Films with (110) faces: work function and density of states near the Fermi level

In this example we look at 17 films with (110) faces. For each of them the table gives the work function and density of states near the Fermi level, all calculated with r2SCAN using VASP 6.6.1. For these calculations we started from crystal structures that had been relaxed with PBE.

| crystal | crystal structure | film | work function (eV) | DOS within 0.2 eV of the Fermi level (states/eV per atom) |
|---|---|---|---|---|
| Ni2SiGe(110) | Pmm2 | 4.6 Å | 4.85 | 0.376 |
| ZrTiN2(110) | P4/mmm | 6.7 Å | 2.34 | 0.422 |
| NiSi2(110) | fluorite | 5.8 Å | 5.07 | 0.437 |
| AlNi(110) | CsCl type | 10.2 Å | 4.86 | 0.497 |
| Mg4CdPb(110) | – | 10 Å, Cd at the surface | 3.84 | 0.515 |
| Li3Hg(110) | Fm-3m | 4.6 Å | 3.08 | 0.523 |
| Al3Rh(110) | P4/mmm | 10.1 Å | 4.56 | 0.559 |
| Zn2GaNi3(110) | P4/mmm | 3.9 Å | 4.55 | 0.628 |
| AlCo(110) | CsCl type | 8.1 Å | 4.92 | 0.632 |
| LuAu(110) | CsCl type | 10.0 Å | 3.63 | 0.687 |
| Mo(110) | bcc | 13.4 Å | 4.59 | 0.733 |
| Ni3Sn4(110) | C2/m | 3.9 Å | 4.49 | 0.736 |
| TiBeCo2(110) | Heusler | 3.9 Å | 4.28 | 0.743 |
| ScRu(110) | – | 9 Å, Sc at the surface | 3.95 | 0.807 |
| V2CN(110) | P4/mmm | 6.2 Å | 3.96 | 0.870 |
| LuAuSn(110) | – | 7 Å, Au at the surface | 4.31 | 0.900 |
| Ta(110) | bcc | 9.4 Å | 4.91 | 1.237 |

It is worth checking whether the density of states near the Fermi level and the work function are related, but in this table there is no clear connection between them. If we separate the crystals that contain nickel from the others, we find a mean work function of 4.76 eV for these 5 and 4.03 eV for the remaining ones.